The table below lists the surface energy and mean nearest-neighbour distance of 8 films with (110) faces, all of which I calculated with PET-OMat-S+D3(BJ) in UPET.

| crystal | crystal structure | film | surface energy (J/m²) | mean nearest-neighbour distance (Å) |
|---|---|---|---|---|
| NaI(110) | rock salt | 9.0 Å | 0.32 | 3.0961 |
| HgTe(110) | zinc blende | 6.9 Å | 0.29 | 2.8080 |
| GaSb(110) | zinc blende | 13.2 Å | 0.66 | 2.6528 |
| InAs(110) | zinc blende | 6.5 Å | 0.68 | 2.6525 |
| TiSnS4(110) | Imma | 7.5 Å | 0.55 | 2.3956 |
| AgGaS2(110) | I-42d | 10.2 Å | 0.59 | 2.3136 |
| ZnS(110) | zinc blende | 5.7 Å | 0.72 | 2.2844 |
| SiO2(110) | rutile | 11.9 Å | 1.54 | 1.7337 |

- When I compared the surface energy with the mean nearest-neighbour distance, a higher surface energy was most of the time linked to a smaller mean nearest-neighbour distance.
- For GaSb(110) and TiSnS4(110), the relation is reversed. The surface energy of GaSb(110) is higher (0.66 J/m² against 0.55 J/m²), but its mean nearest-neighbour distance is larger (2.6528 Å against 2.3956 Å).
- Of all the crystals in the table, SiO2(110) has the highest surface energy (1.54 J/m²) and HgTe(110) the lowest (0.29 J/m²).